For 11 crystals of three elements, the c-axis product of resistivity and mean free path, volume per atom, elastic constant C13 and c-axis Drude plasma energy were calculated with PBEsol, using the unnamed plane-wave code. The results are given in the following table.

| crystal | c-axis product of resistivity and mean free path (×10⁻¹⁶ Ω m²) | volume per atom (Å³) | C13 (GPa) | c-axis Drude plasma energy (eV) |
|---|---|---|---|---|
| La2CuPd (P4/mmm) | 10.83 | 23.34 | 54.82 | 4.78 |
| BaGa3Cu (I4mm) | 19.72 | 20.62 | 50.13 | 4.49 |
| HfVGe2 (P4/mmm) | 12.04 | 17.52 | 32.97 | 3.66 |
| Ti2InW (P4/mmm) | 14.08 | 17.00 | 106.79 | 3.40 |
| Nb2AsP (P-6m2) | 32.09 | 16.34 | 149.89 | 2.65 |
| TiAlAg2 (P4mm) | 11.11 | 16.14 | 105.84 | 4.50 |
| InCu2Au (P3m1) | 11.50 | 15.71 | 99.17 | 7.13 |
| TaSiP (P4/nmm) | 31.74 | 14.81 | 96.24 | 2.86 |
| Ti2NiW (P4/mmm) | 13.46 | 14.39 | 126.79 | 4.03 |
| TaNbC2 (R-3m) | 8.78 | 10.98 | 213.62 | 6.82 |
| Ta2WN3 (P-6m2) | 16.06 | 10.43 | 227.71 | 3.79 |

The volume per atom was largest for La2CuPd, at 23.34 Å³, and smallest for Ta2WN3, at 10.43 Å³. In most cases, a higher elastic constant C13 was accompanied by a smaller volume per atom. A comparison of Ti2InW and TaSiP gave a contrary result: Ti2InW had a higher elastic constant C13 (106.79 GPa, against 96.24 GPa for TaSiP), but its volume per atom was larger (17.00 Å³, against 14.81 Å³). La2CuPd and HfVGe2 also departed from the tendency: the elastic constant C13 of La2CuPd was higher (54.82 GPa compared with 32.97 GPa), but its volume per atom (23.34 Å³) was larger than the volume per atom of HfVGe2 (17.52 Å³). For the rest of the table the mean volume per atom was 17.63 Å³, whereas for the 3 crystals that contain tantalum it was 12.07 Å³.